## Results for crystals that contain indium: band gaps

For 12 crystals that contain indium, I calculated the band gaps with HSE06, using VASP. The values are collected below. The crystal structures had been relaxed with PBEsol before these calculations. Unlike the other columns, the mean atomic mass is taken from the formula rather than from any calculation.

<table>
<tr><th>crystal</th><th>mean atomic mass (u)</th><th>band gap (eV)</th></tr>
<tr><td>InP (rock salt)</td><td>73</td><td>0.0</td></tr>
<tr><td>InBSbN (R3m)</td><td>65</td><td>0.0</td></tr>
<tr><td>ScInO3 (P6_3/mmc)</td><td>42</td><td>3.9</td></tr>
<tr><td>Cs2LiInCl4 (P4mm)</td><td>66</td><td>3.8</td></tr>
<tr><td>Sc2GaInO6 (P-3m1)</td><td>37</td><td>3.8</td></tr>
<tr><td>GaIn2AsP2 (Imm2)</td><td>73</td><td>1.3</td></tr>
<tr><td>YScInN3 (Imm2)</td><td>48</td><td>2.3</td></tr>
<tr><td>AlGa2InO6 (R3)</td><td>38</td><td>4.4</td></tr>
<tr><td>AlIn2Sb2P (P3m1)</td><td>89</td><td>0.2</td></tr>
<tr><td>InBAsP (Ima2)</td><td>58</td><td>0.7</td></tr>
<tr><td>Al4InSb5 (Cm)</td><td>83</td><td>1.7</td></tr>
<tr><td>AlInO3 (Cc)</td><td>38</td><td>3.9</td></tr>
</table>

As a rule, though not without exceptions, a larger band gap goes together with a lower mean atomic mass in this table. This does not hold for Al4InSb5 and InBSbN. Although the band gap of Al4InSb5 is larger (1.7 eV compared with 0.0 eV), its mean atomic mass is higher (83 u compared with 65 u). A mean band gap of 4.0 eV is found for the 4 crystals that contain oxygen, compared with 1.2 eV for the remainder.